Listed below are 6 crystals with the cubic Laves structure with their lattice parameter a and elastic constant C12. The values were calculated in the unnamed plane-wave code at the r2SCAN+SOC level. The mean atomic mass was taken from the formula and was not calculated.

```
crystal  a (Å)  C12 (GPa)  mean atomic mass (u)
ZrZn2     7.34       73.4                    74
NbZn2     7.07       87.7                    75
HfZn2     7.28       77.1                   103
TaZn2     7.04       95.2                   104
HfMo2     7.54      164.3                   123
HfW2      7.58      171.7                   182
```

Where the mean atomic mass was higher, the elastic constant C12 was usually higher too. HfZn2 and NbZn2 went against this. With a mean atomic mass of 103 u, HfZn2 exceeded NbZn2, at 75 u, yet the elastic constant C12 of HfZn2 was 77.1 GPa and thus lower than the 87.7 GPa of NbZn2.